We ran PBEsol calculations in GPAW 26.7.0 for 6 crystals of space group P-6m2. The table shows the resulting densities of states near the Fermi level. The crystal structures were relaxed beforehand with PBE. The column for mean atomic mass comes from the formula alone.

```
crystal     mean atomic mass (u)  DOS within 0.2 eV of the Fermi level (states/eV per atom)
Al2AgPdSn2                    84                                                      0.339
Al3Cu3Pt2                     83                                                      0.448
TiMoCS                        47                                                      0.457
Mn3Al3Ir2                     79                                                      0.581
Mn3Al3Rh2                     56                                                      0.723
Mn3Al3Co2                     45                                                      0.730
```

The highest density of states near the Fermi level in the table belongs to Mn3Al3Co2, at 0.730 states/eV per atom. The lowest belongs to Al2AgPdSn2, at 0.339 states/eV per atom. In this table, the density of states near the Fermi level tends to drop as the mean atomic mass rises. Compare Mn3Al3Ir2 (mean atomic mass 79 u, density of states near the Fermi level 0.581 states/eV per atom) with TiMoCS (mean atomic mass 47 u, density of states near the Fermi level 0.457 states/eV per atom). Here the crystal with the higher mean atomic mass has the higher density of states near the Fermi level. Along Mn3Al3Co2 0.730 states/eV per atom, Mn3Al3Rh2 0.723 states/eV per atom, Mn3Al3Ir2 0.581 states/eV per atom, every step down the group gives a lower value of density of states near the Fermi level. The 3 crystals that contain manganese have a mean density of states near the Fermi level of 0.678 states/eV per atom. The others average 0.415 states/eV per atom.